## Formation energy, bulk modulus and transverse speed of sound of crystals of space group I4/mmm that contain nickel

The table lists the formation energy, bulk modulus and transverse speed of sound of 16 crystals of space group I4/mmm that contain nickel, calculated with MACE-MPA-0 in MACE.

```
crystal      formation energy (eV/atom)  bulk modulus (GPa)  transverse speed of sound (km/s)
NbNi2Si2                         −0.582              183.34                               3.2
Al2CoNi2                         −0.493              164.93                               3.4
Ni3PtSi4Ge4                      −0.282              131.77                               2.2
FeNi4Pt3                         −0.114              223.73                               2.5
Fe3Ni4Pt                         −0.102              206.40                               3.1
CoNiPt2                          −0.100              237.16                               2.5
V7Ni                             −0.042              196.74                               2.8
MnCo4Ni2Pt                       −0.030              192.49                               3.2
Fe4Ni4Ir                         −0.029              180.36                               2.7
Fe5Ni4                           −0.009              165.44                               2.7
Fe2CoNi                           0.005              150.04                               2.6
LiNi8                             0.010              164.63                               3.1
Ni3Cu4                            0.010              155.31                               2.7
Ni2Pd                             0.026              188.47                               2.9
Ni2CuIr                           0.033              219.44                               2.7
NiCu2Ru                           0.265              184.53                               2.6
```

Here the bulk modulus says little about the formation energy. The bulk modulus hardly differs between NbNi2Si2 (183.34 GPa) and NiCu2Ru (184.53 GPa), while the formation energy does (−0.582 eV/atom against 0.265 eV/atom).